For 14 crystals that contain yttrium, the band gaps were calculated with WC using FLEUR MaX-R8.1, and the results are collected in the following table. Before these calculations, the structures were relaxed with a different method, PBE. Unlike the other columns, the mean atomic mass does not come from the calculations. It is fixed by the formula of each crystal.

<table>
<tr><th>crystal</th><th>band gap (eV)</th><th>mean atomic mass (u)</th></tr>
<tr><td>YVCoAu (Amm2)</td><td>0.0</td><td>99</td></tr>
<tr><td>YGa2Pd (Cmmm)</td><td>0.0</td><td>84</td></tr>
<tr><td>YIn3N4 (Cmmm)</td><td>0.0</td><td>61</td></tr>
<tr><td>YP (rock salt)</td><td>0.0</td><td>60</td></tr>
<tr><td>Ba2YNbO6 (Fm-3m)</td><td>3.0</td><td>55</td></tr>
<tr><td>LaYO3 (P-3m1)</td><td>3.9</td><td>55</td></tr>
<tr><td>YN (P6_3/mmc)</td><td>0.7</td><td>51</td></tr>
<tr><td>Y2ScInN4 (R-3m)</td><td>0.8</td><td>49</td></tr>
<tr><td>Y2Al8Co (P4/mmm)</td><td>0.0</td><td>41</td></tr>
<tr><td>YNbO4 (P-4m2)</td><td>1.7</td><td>41</td></tr>
<tr><td>YAlN2 (I4_1/amd)</td><td>1.1</td><td>36</td></tr>
<tr><td>YAlO3 (R-3c)</td><td>5.0</td><td>33</td></tr>
<tr><td>LiYF4 (R-3m)</td><td>6.8</td><td>29</td></tr>
<tr><td>YScAl2O6 (P-3m1)</td><td>3.7</td><td>28</td></tr>
</table>

For the 5 crystals that contain oxygen, the band gap averages 3.5 eV. The remaining entries average 1.0 eV. On the whole, the mean atomic mass runs against the band gap, with crystals of larger band gap mostly showing a lower mean atomic mass. The trend does not hold for every pair. For Ba2YNbO6 the band gap is 3.0 eV, larger than the 0.0 eV of Y2Al8Co, but the mean atomic mass of Ba2YNbO6 is 55 u, which is higher than the 41 u found for Y2Al8Co.